### Calculated band gaps of crystals of space group P3m1

Using VASP with revPBE+D3(BJ), I obtained band gaps for 7 crystals of space group P3m1. These are listed in the table. I took the crystal structures from a previous relaxation with PBE. I did not calculate the mean atomic mass. It is taken from the formula of each crystal.

```
crystal     mean atomic mass (u)  band gap (eV)
MgZnSeS                       50           1.78
Zn3CdS4                       55           1.63
Cd2SeS                        84           0.82
Al2GaSb3                      81           0.47
GaIn2Sb3                     111           0.00
GaB2Sb3                       76           0.00
GaIn2SbAs2                    95           0.00
```

In most cases a higher mean atomic mass goes along with a smaller band gap. Cd2SeS and GaB2Sb3 are an exception. Cd2SeS has the higher mean atomic mass (84 u against 76 u). Yet its band gap is larger, at 0.82 eV against 0.00 eV. For the 3 crystals that contain sulfur, the band gap averages 1.41 eV. For all other crystals in the table it averages 0.12 eV.